### Calculated maximum shift of a host atom, density of states near the Fermi level and outward shift of the neighbours of phosphorus vacancies

Below are calculated values of the maximum shift of a host atom, density of states near the Fermi level and outward shift of the neighbours for 9 phosphorus vacancies. The method is PBE, and the program is VASP 6.6.1.

| crystal | crystal structure | defect | max. shift of a host atom (Å) | DOS within 0.4 eV of the Fermi level (states/eV per atom) | mean outward shift of neighbours (Å) |
|---|---|---|---|---|---|
| GaInSbP | P3m1 | P vacancy, cell of 35 atoms | 2.425 | 0.20 | -0.52 |
| Ga2InSb2P | P3m1 | P vacancy, cell of 23 atoms | 0.980 | 0.21 | -0.14 |
| AlB4PN4 | R3m | P vacancy, cell of 39 atoms | 0.482 | 0.06 | 0.03 |
| Mg4P2Se | P4/mmm | P vacancy, cell of 27 atoms | 0.233 | 0.24 | 0.22 |
| GaB5PN5 | P3m1 | P vacancy, cell of 47 atoms | 0.222 | 0.07 | -0.12 |
| CaAg2P2 | I4/mmm | P vacancy, cell of 24 atoms | 0.168 | 0.26 | -0.17 |
| WP2 | Cmc2_1 | P vacancy (5-fold site), cell of 35 atoms | 0.150 | 0.34 | 0.13 |
| TaWMoP3 | P3m1 | P vacancy (next to 3 Mo and 3 Ta), cell of 23 atoms | 0.099 | 0.52 | 0.01 |
| ScP | rock salt | P vacancy, cell of 31 atoms | 0.077 | 0.25 | 0.08 |

At the top of the range in density of states near the Fermi level stands the P vacancy in TaWMoP3, with 0.52 states/eV per atom. At the bottom stands the P vacancy in AlB4PN4, with 0.06 states/eV per atom. Most crystals with a higher density of states near the Fermi level have a smaller maximum shift of a host atom. The rule is not strict. Compare the P vacancy in GaInSbP with the P vacancy in AlB4PN4. The density of states near the Fermi level is higher for the P vacancy in GaInSbP (0.20 states/eV per atom) than for the P vacancy in AlB4PN4 (0.06 states/eV per atom). Still, the maximum shift of a host atom of the P vacancy in GaInSbP is larger, at 2.425 Å against 0.482 Å. The P vacancy in Ga2InSb2P and the P vacancy in GaB5PN5 also depart from the trend. With 0.21 states/eV per atom, the P vacancy in Ga2InSb2P has a higher density of states near the Fermi level than the P vacancy in GaB5PN5, which has 0.07 states/eV per atom. The maximum shift of a host atom of the P vacancy in Ga2InSb2P (0.980 Å) is still larger than the maximum shift of a host atom of the P vacancy in GaB5PN5 (0.222 Å). The 3 crystals that contain gallium have a mean density of states near the Fermi level of 0.16 states/eV per atom. For the others, the mean is 0.28 states/eV per atom.